This table gives calculated densities of states near the Fermi level of 8 crystals of space group P-6m2. The calculations were done with PBE in GPAW 26.7.0. The geometries come from a prior relaxation with PBEsol. The mean atomic mass is not a calculated result. It follows from the chemical formula.

<table>
<tr><th>crystal</th><th>mean atomic mass (u)</th><th>DOS within 0.2 eV of the Fermi level (states/eV per atom)</th></tr>
<tr><td>LuMg6Sc</td><td>46</td><td>0.87</td></tr>
<tr><td>Ti2P4Se</td><td>43</td><td>0.58</td></tr>
<tr><td>WMo2N3</td><td>70</td><td>0.55</td></tr>
<tr><td>W2MoN3</td><td>84</td><td>0.53</td></tr>
<tr><td>VCrMo2N4</td><td>44</td><td>0.47</td></tr>
<tr><td>Ga4Ag</td><td>77</td><td>0.33</td></tr>
<tr><td>SrAg4CS</td><td>80</td><td>0.23</td></tr>
<tr><td>InTl3C3</td><td>109</td><td>0.19</td></tr>
</table>

A higher density of states near the Fermi level tends to come with a lower mean atomic mass. Compare WMo2N3 and VCrMo2N4. With 0.55 states/eV per atom, the density of states near the Fermi level of WMo2N3 is higher than the 0.47 states/eV per atom of VCrMo2N4, yet its mean atomic mass, 70 u, is higher than 44 u. A further case is W2MoN3 against Ga4Ag. Although W2MoN3 has the higher density of states near the Fermi level (0.53 states/eV per atom versus 0.33 states/eV per atom), its mean atomic mass is higher, at 84 u compared with 77 u for Ga4Ag.